**Calculated effective hole mass, mean nearest-neighbour distance and band gap for crystals that contain aluminium**

The table below lists the effective hole mass, mean nearest-neighbour distance and band gap of 9 crystals that contain aluminium, calculated with PBE in VASP. The column with the mean atomic mass is derived from the formula, not from the calculated results.

\begin{tabular}{lrrrrr}
\hline
crystal & structure & hole mass (mₑ) & mean atomic mass (u) & mean nearest-neighbour distance (Å) & band gap (eV) \\
\hline
Al4Sb3As & Amm2 & 0.2 & 68.5 & 2.60 & 0.4 \\
Al3GaSbAs2P & Amm2 & 0.2 & 56.7 & 2.46 & 0.7 \\
Al2In5N7 & R-3m & 0.7 & 51.9 & 2.25 & 0.5 \\
AlGa4P5 & Cm & 0.2 & 46.1 & 2.38 & 1.7 \\
Y3AlGa3InN8 & Pm & 2.2 & 45.6 & 2.03 & 1.1 \\
HfAl2SnO6 & P4/mmm & 0.4 & 44.7 & 1.99 & 1.7 \\
CaHfAl2O6 & R32 & 0.9 & 36.9 & 1.95 & 3.9 \\
YScAl2O6 & P-3m1 & 1.2 & 28.4 & 1.94 & 3.8 \\
Sc2Al2SiO8 & Cm & 3.9 & 23.1 & 1.85 & 3.5 \\
\hline
\end{tabular}

Where a crystal has a larger band gap than another, its mean atomic mass is in most cases lower. A counterexample is given by CaHfAl2O6 and Sc2Al2SiO8. Although CaHfAl2O6 has the larger band gap (3.9 eV against 3.5 eV), a higher mean atomic mass is obtained for it (36.9 u against 23.1 u). The smallest band gap is obtained for Al4Sb3As (0.4 eV) and the largest band gap for CaHfAl2O6 (3.9 eV). The mean band gap is 3.2 eV for the 4 crystals that contain oxygen and 0.9 eV for all others in the table.

Measured band gaps are usually larger than those obtained with PBE.